The calculations cover 13 crystals that contain selenium. They were run with PBE in VASP 6.6.1. The table collects the resulting volume per atom and density. The column for mean atomic mass comes from the chemical formula alone.

| crystal | volume per atom (Å³) | density (g/cm³) | mean atomic mass (u) |
|---|---|---|---|
| Si2Se (P4_2/mmc) | 32.76 | 2.3 | 45.0 |
| Mg7Se (I422) | 22.56 | 2.3 | 31.1 |
| Ca2Se (P-4m2) | 33.06 | 2.7 | 53.0 |
| GaSe5 (P6/mmm) | 41.79 | 3.1 | 77.4 |
| Ca2SiSe6 (Immm) | 32.09 | 3.3 | 64.7 |
| BeSe2 (P4/nmm) | 26.15 | 3.5 | 55.7 |
| Be2Se (P6_3/mmc) | 13.96 | 3.8 | 32.3 |
| NaScSe2 (P4/nmm) | 23.55 | 4.0 | 56.5 |
| ZnBe2Te2Se (Cmmm) | 22.59 | 5.1 | 69.6 |
| TiInSe3 (cubic perovskite) | 25.47 | 5.2 | 79.9 |
| Sb2Se5 (C2/m) | 27.06 | 5.6 | 91.2 |
| Nb2PdSe5 (Immm) | 22.80 | 6.3 | 85.9 |
| WSe2 (fluorite) | 19.93 | 9.5 | 113.9 |

A higher density usually means a higher mean atomic mass in this table. The link is a tendency, not an exact one. One exception is Be2Se against GaSe5. Be2Se has the higher density (3.8 g/cm³ against 3.1 g/cm³). Yet its mean atomic mass is lower: 32.3 u against 77.4 u. Why is GaSe5 less dense than Be2Se? Not because its atoms are lighter, since they are not. The cause is space: 41.79 Å³ per atom in GaSe5, 13.96 Å³ in Be2Se. Density divides mean atomic mass by volume per atom. The larger volume wins.